Calculated Poisson's ratio, density and mean nearest-neighbour distance of crystals that contain iodine

Listed here are 9 crystals that contain iodine together with their Poisson's ratio, density and mean nearest-neighbour distance, which were computed with MACE-MPA-0 using MACE. The column of mean atomic masses is taken from the formulas and does not come from the calculations.

| crystal | structure | Poisson's ratio | density (g/cm³) | mean atomic mass (u) | mean nearest-neighbour distance (Å) |
|---|---|---|---|---|---|
| CaLi4Se2I2 | P4/mmm | 0.2913 | 3.2 | 53 | 2.681 |
| Cs2InAuI6 | P4/mmm | 0.3136 | 5.1 | 134 | 3.199 |
| CsTlI2 | P4/mmm | 0.2940 | 5.5 | 148 | 3.828 |
| CsKI2 | P-3m1 | 0.2688 | 3.3 | 106 | 3.704 |
| Cs2YAuI6 | P4/mmm | 0.2554 | 4.6 | 131 | 3.205 |
| Ba2I2O | Ibam | 0.3074 | 4.8 | 109 | 2.979 |
| Cs2AuBiI6 | P4/mmm | 0.2967 | 5.0 | 143 | 3.265 |
| RbLuAsI | R3m | 0.3212 | 5.6 | 116 | 3.065 |
| Sr2AgIO6 | Fm-3m | 0.3506 | 5.7 | 51 | 2.162 |

In general, a higher Poisson's ratio goes along with a higher density in this set. The tendency does not hold for every pair. CaLi4Se2I2 has the higher Poisson's ratio (0.2913 against 0.2554 for Cs2YAuI6), yet its density of 3.2 g/cm³ is lower than that of Cs2YAuI6, at 4.6 g/cm³. Another case of this kind is found in Ba2I2O and CsTlI2. At 0.3074, the Poisson's ratio of Ba2I2O is higher than the 0.2940 of CsTlI2, but the density of Ba2I2O, 4.8 g/cm³, is lower than the 5.5 g/cm³ of CsTlI2. For the 5 crystals that contain caesium, the mean Poisson's ratio comes to 0.2857, and for the others to 0.3176.